**Calculated mean nearest-neighbour distance and density of states near the Fermi level of crystals that contain nickel**

Listed here are the mean nearest-neighbour distance and density of states near the Fermi level of 14 crystals that contain nickel, each value calculated with LDA in SIESTA 5.4.2.

| crystal | structure | mean nearest-neighbour distance (Å) | DOS within 0.2 eV of the Fermi level (states/eV per atom) |
|---|---|---|---|
| CoNi | WC type | 2.4198 | 1.022 |
| Ni4Mo | I4/m | 2.4704 | 0.973 |
| ScNi2 | cubic Laves | 2.5131 | 0.663 |
| NiAuSn | I4/mmm | 2.6373 | 0.655 |
| Al2Ni2CuPt | P-4m2 | 2.3949 | 0.601 |
| Al3Ni2Rh | P-3m1 | 2.4806 | 0.528 |
| GaNi | CsCl type | 2.4670 | 0.414 |
| HfNiRuSi2 | Cccm | 2.3757 | 0.410 |
| Al5Ni4Cu | P-6m2 | 2.4419 | 0.376 |
| CoNiOsSi6 | Imm2 | 2.3125 | 0.364 |
| NiGe | Pnma | 2.3136 | 0.291 |
| ZrNiSi2 | Pmn2_1 | 2.4265 | 0.280 |
| CoNi3Si3Ge | Pm | 2.2611 | 0.269 |
| Ni2PdIrSi4 | Pm | 2.3024 | 0.242 |

I find that a larger mean nearest-neighbour distance usually goes with a higher density of states near the Fermi level here. One deviation concerns Al3Ni2Rh and CoNi: with 2.4806 Å against 2.4198 Å, Al3Ni2Rh has the larger mean nearest-neighbour distance, yet its density of states near the Fermi level, 0.528 states/eV per atom, is lower than the 1.022 states/eV per atom of CoNi. The tendency likewise fails for Al5Ni4Cu and Al2Ni2CuPt. With 2.4419 Å, Al5Ni4Cu has the larger mean nearest-neighbour distance of the two (Al2Ni2CuPt: 2.3949 Å), and still its density of states near the Fermi level of 0.376 states/eV per atom is lower than the 0.601 states/eV per atom of Al2Ni2CuPt. For the crystals that contain silicon, 5 in all, the density of states near the Fermi level averages 0.313 states/eV per atom, while the others average 0.614 states/eV per atom. The density of states near the Fermi level of CoNi, 1.022 states/eV per atom, is the highest in the table, and that of Ni2PdIrSi4, 0.242 states/eV per atom, is the lowest. A similar mean nearest-neighbour distance does not mean a similar density of states near the Fermi level here: Ni4Mo (2.4704 Å) and GaNi (2.4670 Å) have a density of states near the Fermi level of 0.973 states/eV per atom and 0.414 states/eV per atom.